### Crystals that contain tin: formation energy and mean nearest-neighbour distance

The values in the table are computed ones: the formation energy and mean nearest-neighbour distance of 11 crystals that contain tin, from rVV10 runs in the unnamed code.

| crystal | formation energy (eV/atom) | mean nearest-neighbour distance (Å) |
|---|---|---|
| ZrSn3Te8 (P-3m1) | −0.2662 | 3.04 |
| Ga2Sn2Te5 (P-3m1) | −0.2045 | 2.98 |
| Sn3Te2Se4 (P3m1) | −0.2046 | 2.86 |
| GeSn2Pb5Te2Se6 (Cm) | −0.4170 | 2.85 |
| TaSnTeSe3 (P3m1) | −0.3314 | 2.80 |
| Ge3Sn5Te4 (Cm) | 0.0209 | 2.75 |
| W2Sn2TeSe3S4 (P3m1) | −0.2388 | 2.61 |
| TaSn4S10 (P-3m1) | −0.5977 | 2.59 |
| TiSn2Se2S4 (C2/m) | −0.6617 | 2.57 |
| Pt2WSnS8 (Cm) | −0.4485 | 2.45 |
| ZnSnO2 (P4/nmm) | −1.3063 | 2.10 |

A higher formation energy is usually found in the crystals with a larger mean nearest-neighbour distance, although not in every case. Compare ZrSn3Te8 with Ge3Sn5Te4. Although ZrSn3Te8 has a larger mean nearest-neighbour distance (3.04 Å versus 2.75 Å), its formation energy is lower (−0.2662 eV/atom versus 0.0209 eV/atom). In the mean nearest-neighbour distance column the two ends are ZrSn3Te8 and ZnSnO2: ZrSn3Te8 has the largest mean nearest-neighbour distance with 3.04 Å, and ZnSnO2 the smallest mean nearest-neighbour distance with 2.10 Å. Bear in mind that these calculations say nothing about whether every crystal here can be made, and some are known only on paper.